Films with (11-20) faces: net spin moment per atom, mean nearest-neighbour distance and density of states near the Fermi level

Using PBEsol in Quantum ESPRESSO, the net spin moment per atom, mean nearest-neighbour distance and density of states near the Fermi level were calculated for 7 films with (11-20) faces, and the results are tabulated below.

| crystal | crystal structure | film | net moment per atom (μB) | mean nearest-neighbour distance (Å) | DOS within 0.2 eV of the Fermi level (states/eV per atom) |
|---|---|---|---|---|---|
| TaVN2(11-20) | P-6m2 | 5.7 Å | 0.148 | 1.99 | 0.53 |
| CrMo3C2N2(11-20) | P-3m1 | 4.2 Å | 0.073 | 2.01 | 0.73 |
| TiN(11-20) | WC type | 8.6 Å | 0.000 | 2.03 | 0.64 |
| CoAg(11-20) | WC type | 9.3 Å | 0.906 | 2.45 | 1.18 |
| Al3Co(11-20) | R-3m | 8.4 Å | 0.184 | 2.46 | 0.70 |
| FePd(11-20) | R-3m | 4.0 Å | 1.694 | 2.50 | 0.99 |
| MnBi(11-20) | NiAs type | 6.3 Å | 1.806 | 2.79 | 0.52 |

In this table the net spin moment per atom and the density of states near the Fermi level show no clear relation. The density of states near the Fermi level of CoAg(11-20) is the highest in the table, at 1.18 states/eV per atom, and that of MnBi(11-20) the lowest, at 0.52 states/eV per atom. Of the entries, 3 contain nitrogen. Their mean density of states near the Fermi level is 0.63 states/eV per atom, compared with 0.85 states/eV per atom for the others.